### Sheets that contain oxygen, computed energy above the bulk and layer spacing

Calculated energy above the bulk and layer spacing for 16 sheets that contain oxygen follow. Method: SevenNet-0+D3(BJ), program: SevenNet 0.13.0.

| crystal | form | energy above the bulk (J/m²) | layer spacing (Å) |
|---|---|---|---|
| H3OF | 2 layers | 0.2 | 3.15 |
| In2Cd2O5 | 2 layers | 0.4 | 12.46 |
| Mg2H2O3 | 2 layers | 0.4 | 7.38 |
| CaCdH4O4 | 3 layers | 0.4 | 4.68 |
| ZnSn7O8 | 2 layers | 0.4 | 4.68 |
| BiClO | 3 layers | 0.4 | 7.38 |
| Sb2Te2O | 2 layers | 0.5 | 5.84 |
| PtO2 | 4 layers | 0.5 | 4.23 |
| CaH2O2 | 2 layers | 0.5 | 4.72 |
| Ge2CO2 | 5 layers | 0.5 | 6.05 |
| MgH2O2 | 2 layers | 0.5 | 4.71 |
| Mg4H2O5 | 2 layers | 0.6 | 11.99 |
| TeO2 | 2 layers | 0.6 | 5.95 |
| HgSO4 | 2 layers | 0.7 | 4.84 |
| AlGaO3 | 2 layers | 1.0 | 6.85 |
| AlHO2 | 2 layers | 1.2 | 5.96 |

In this set, energy above the bulk does not follow layer spacing in any clear way.